For 9 crystals that contain cadmium, the band gaps were calculated with HSE06@PBE, using GPAW. The results are given in the following table. The atomic positions and cell shapes were taken from an earlier relaxation with PBEsol. The mean atomic mass required no calculation of the crystal and was obtained from the formula alone.

```json
[
  {"crystal": "Cd4Te3S (Pm)", "band gap (eV)": 1.1, "mean atomic mass (u)": 108.1},
  {"crystal": "Cd6Te3Se2S (Pm)", "band gap (eV)": 1.2, "mean atomic mass (u)": 103.9},
  {"crystal": "ZnCdSe2 (R3m)", "band gap (eV)": 1.6, "mean atomic mass (u)": 83.9},
  {"crystal": "MgCd3Te4 (P-4m2)", "band gap (eV)": 1.9, "mean atomic mass (u)": 109.0},
  {"crystal": "Zn3CdO4 (Amm2)", "band gap (eV)": 1.9, "mean atomic mass (u)": 46.6},
  {"crystal": "Cd2SiO4 (Pbam)", "band gap (eV)": 2.6, "mean atomic mass (u)": 45.3},
  {"crystal": "Mg5Cd3Se8 (P222)", "band gap (eV)": 2.6, "mean atomic mass (u)": 68.2},
  {"crystal": "Cd2HgF6 (Immm)", "band gap (eV)": 4.0, "mean atomic mass (u)": 59.9},
  {"crystal": "Mg3CdF8 (Cmmm)", "band gap (eV)": 7.0, "mean atomic mass (u)": 28.1}
]
```

The band gap and the mean atomic mass tended to move in opposite directions: where the band gap was larger, the mean atomic mass was usually lower. This did not hold for MgCd3Te4 and Cd6Te3Se2S. The band gap of MgCd3Te4, 1.9 eV, exceeded that of Cd6Te3Se2S, 1.2 eV, but the mean atomic mass of MgCd3Te4 was higher, at 109.0 u against 103.9 u. A further exception was Mg5Cd3Se8, which had a larger band gap than Zn3CdO4 (2.6 eV against 1.9 eV), yet its mean atomic mass of 68.2 u was higher than that of Zn3CdO4, at 46.6 u.